Crystals of space group R-3m that contain oxygen: minimum direct gap, volume per atom and density

Here are 13 crystals of space group R-3m that contain oxygen. We calculated their minimum direct gap, volume per atom and density with r2SCAN+rVV10, using VASP. The mean atomic mass is here for reference. It's fixed by the formula, not computed.

| crystal | minimum direct gap (eV) | volume per atom (Å³) | mean atomic mass (u) | density (g/cm³) |
|---|---|---|---|---|
| B6O | 2.09 | 7.300 | 12 | 2.6 |
| SrCa2P2O8 | 6.17 | 11.653 | 28 | 3.9 |
| AlCuO2 | 2.86 | 9.830 | 31 | 5.2 |
| LiCu3O2 | 1.46 | 12.455 | 38 | 5.1 |
| LiInO2 | 3.17 | 10.809 | 38 | 5.9 |
| Hf2Ti3O10 | 1.95 | 9.748 | 44 | 7.5 |
| ZrHfO4 | 4.14 | 10.755 | 56 | 8.6 |
| LaOF | 4.65 | 15.742 | 58 | 6.1 |
| InAgO2 | 1.49 | 14.645 | 64 | 7.2 |
| AlAuO2 | 2.24 | 11.044 | 64 | 9.6 |
| NaTlO2 | 1.15 | 13.229 | 65 | 8.1 |
| InAuO2 | 1.35 | 14.661 | 86 | 9.7 |
| Tl2O | 0.89 | 22.699 | 142 | 10.4 |

For the density, the two ends are Tl2O at 10.4 g/cm³ and B6O at 2.6 g/cm³. Now compare the density with the mean atomic mass. A higher density mostly comes with a higher mean atomic mass. Here's an exception. The density of ZrHfO4, 8.6 g/cm³, is higher than the 7.2 g/cm³ of InAgO2. Even so, the mean atomic mass of ZrHfO4 is lower: 56 u, where InAgO2 has 64 u. InAgO2 is less dense than ZrHfO4, although its atoms weigh more. The reason is the volume per atom: 14.645 Å³ for InAgO2, 10.755 Å³ for ZrHfO4. Density is mass over that volume. Same thing with Hf2Ti3O10 and LaOF. Look at density first. Hf2Ti3O10 is at 7.5 g/cm³ and LaOF is at 6.1 g/cm³, so Hf2Ti3O10 has the higher density. Now mean atomic mass. Hf2Ti3O10 is at 44 u and LaOF is at 58 u. So the mean atomic mass of Hf2Ti3O10 is lower. LaOF has heavier atoms than Hf2Ti3O10. Still, LaOF is the less dense one. That is because its atoms take up more room: 15.742 Å³ per atom against 9.748 Å³. The volume difference is the whole story here.